### Calculated values of change in volume per atom, density of states near the Fermi level and distance to the site's neighbours for point defects in crystals that contain nickel

We calculate the change in volume per atom, density of states near the Fermi level and distance to the site's neighbours of 8 point defects in crystals that contain nickel with PBEsol in VASP, and the table below gives the results.

| crystal | crystal structure | defect | change in volume (%) | DOS within 0.4 eV of the Fermi level (states/eV per atom) | mean distance to neighbours (Å) |
|---|---|---|---|---|---|
| NiCu9 | P-6m2 | 11.1% Ag | 5.70 | 0.46 | 2.6514 |
| NiSi2 | I4/mmm | 12.5% Au, −0.75% biaxial strain in the (001) plane | 3.96 | 0.31 | 2.4982 |
| CoNi3Si8 | I4/mmm | Sn-doped, cell of 24 atoms | 3.50 | 0.22 | 2.4474 |
| Al2NiCu | P4/mmm | 12.5% Pt | 1.61 | 0.24 | 2.5570 |
| AlNi4As3 | P-6m2 | Sn-doped, cell of 32 atoms | 1.44 | 0.53 | 2.5093 |
| Co3Ni3Pt2 | P4mm | 8.33% Zn | 0.59 | 1.21 | 2.5847 |
| Ti5NiPd2Si8 | Pm | 10% Ta | 0.37 | 0.47 | 2.6111 |
| Fe5CoNi2Pt2 | Pmm2 | 20% Cu | 0.07 | 0.88 | 2.5792 |

Co3Ni3Pt2 with 8.33% Zn has the highest density of states near the Fermi level in the table, 1.21 states/eV per atom, and Sn-doped CoNi3Si8 has the lowest density of states near the Fermi level, 0.22 states/eV per atom. Sorting the rows by density of states near the Fermi level shows that the change in volume per atom mostly drops along the way, so a higher density of states near the Fermi level tends to mean a smaller change in volume per atom. The tendency does not hold for NiCu9 with 11.1% Ag and Sn-doped CoNi3Si8. Although NiCu9 with 11.1% Ag has the higher density of states near the Fermi level of the two, 0.46 states/eV per atom against 0.22 states/eV per atom, its change in volume per atom of 5.70 % is larger than the 3.50 % of Sn-doped CoNi3Si8. The 3 crystals that contain cobalt have a mean density of states near the Fermi level of 0.77 states/eV per atom, the others one of 0.40 states/eV per atom.